## Density and volume per atom of crystals that contain germanium

Below are calculated density and volume per atom for 10 crystals that contain germanium. Method: PET-OMAD-S, program: UPET.

```json
[
  {"crystal": "In2Cu3Ge", "structure": "Amm2", "density (g/cm³)": 8.4, "volume per atom (Å³)": 16.27},
  {"crystal": "GeSn2Pb", "structure": "Pm", "density (g/cm³)": 6.5, "volume per atom (Å³)": 33.15},
  {"crystal": "Si2GeO6", "structure": "C2/c", "density (g/cm³)": 3.8, "volume per atom (Å³)": 10.95},
  {"crystal": "Pt2Ge3", "structure": "Pnma", "density (g/cm³)": 11.7, "volume per atom (Å³)": 17.28},
  {"crystal": "HfSi2GeO8", "structure": "Pmmm", "density (g/cm³)": 6.3, "volume per atom (Å³)": 9.51},
  {"crystal": "GeSn", "structure": "Amm2", "density (g/cm³)": 7.0, "volume per atom (Å³)": 22.70},
  {"crystal": "GeSnO4", "structure": "P321", "density (g/cm³)": 3.5, "volume per atom (Å³)": 20.35},
  {"crystal": "Si4GeSn", "structure": "Cm", "density (g/cm³)": 3.7, "volume per atom (Å³)": 22.46},
  {"crystal": "SiGePb2", "structure": "Pmm2", "density (g/cm³)": 7.0, "volume per atom (Å³)": 30.48},
  {"crystal": "Si3Ge", "structure": "P3", "density (g/cm³)": 3.2, "volume per atom (Å³)": 20.60}
]
```

Of all the crystals here, HfSi2GeO8 has the smallest volume per atom, 9.51 Å³, and GeSn2Pb the largest, 33.15 Å³. Density and volume per atom show no clear connection in this set of crystals. To get the density in g/cm³, divide the mean atomic mass (u) by the volume per atom (Å³) and multiply by 1.6605. The 3 crystals that contain oxygen have a mean volume per atom of 13.60 Å³, the others one of 23.28 Å³.